This table holds 7 films with (110) faces. Its columns give the surface energy, work function and net spin moment per atom. All values came from PBE calculations in GPAW 26.7.0.

\begin{tabular}{lrrrrr}
\hline
crystal & crystal structure & film & surface energy (J/m²) & work function (eV) & net moment per atom (μB) \\
\hline
NiPt(110) & P4/mmm & 9.6 Å & 2.02 & 5.3 & 0.572 \\
FeCo2Ge(110) & Heusler & 8.1 Å & 1.61 & 4.7 & 1.311 \\
VCo2Si(110) & Heusler & 6.0 Å & 1.90 & 4.6 & 0.065 \\
Ni(110) & fcc & 6.2 Å & 2.29 & 4.5 & 0.716 \\
CoGe(110) & CsCl type & 10.4 Å & 0.87 & 4.5 & 0.334 \\
FeCo(110) & CsCl type & 10.1 Å & 2.83 & 4.1 & 2.256 \\
Fe(110) & fcc & 7.4 Å & 2.53 & 3.9 & 1.929 \\
\hline
\end{tabular}

Surface energy and net spin moment per atom tended to rise together. A higher surface energy usually came with a larger net spin moment per atom. NiPt(110) went against this. Its surface energy was higher than that of FeCo2Ge(110) (2.02 J/m² against 1.61 J/m²). Yet its net spin moment per atom was smaller: 0.572 μB against 1.311 μB. The 3 crystals that contain iron had a mean net spin moment per atom of 1.832 μB. The others averaged 0.422 μB.